We calculate the density of states near the Fermi level and maximum atomic spin moment of 7 films with (10-10) faces with LDA in SIESTA, and the following table reports the results. All structures enter these calculations after a prior relaxation with PBE.

| crystal | crystal structure | film | DOS within 0.2 eV of the Fermi level (states/eV per atom) | max. spin moment of an atom (μB) |
|---|---|---|---|---|
| Ta4V2C3(10-10) | – | 8 Å, V at the surface | 0.83 | 1.18 |
| MnZnTe2(10-10) | P-3m1 | 7.1 Å | 0.50 | 4.29 |
| CrSb(10-10) | NiAs type | 13.9 Å | 0.54 | 3.29 |
| Ti2Nb4C3(10-10) | – | 8 Å, Ti at the surface | 0.99 | 0.00 |
| CoAg(10-10) | R-3m | 6.3 Å | 1.30 | 1.85 |
| NiPd5(10-10) | P-3m1 | 9.6 Å | 2.03 | 0.88 |
| MnTe(10-10) | NiAs type | 3.7 Å | 0.86 | 4.13 |

- The maximum atomic spin moment spans a range from 0.00 μB for Ti2Nb4C3(10-10) to 4.29 μB for MnZnTe2(10-10).
- Crystals with a higher density of states near the Fermi level mostly have a smaller maximum atomic spin moment.
- CoAg(10-10) and Ta4V2C3(10-10) depart from the trend. With a density of states near the Fermi level of 1.30 states/eV per atom, CoAg(10-10) exceeds Ta4V2C3(10-10) (0.83 states/eV per atom), yet the maximum atomic spin moment of CoAg(10-10), 1.85 μB, is larger than that of Ta4V2C3(10-10), 1.18 μB.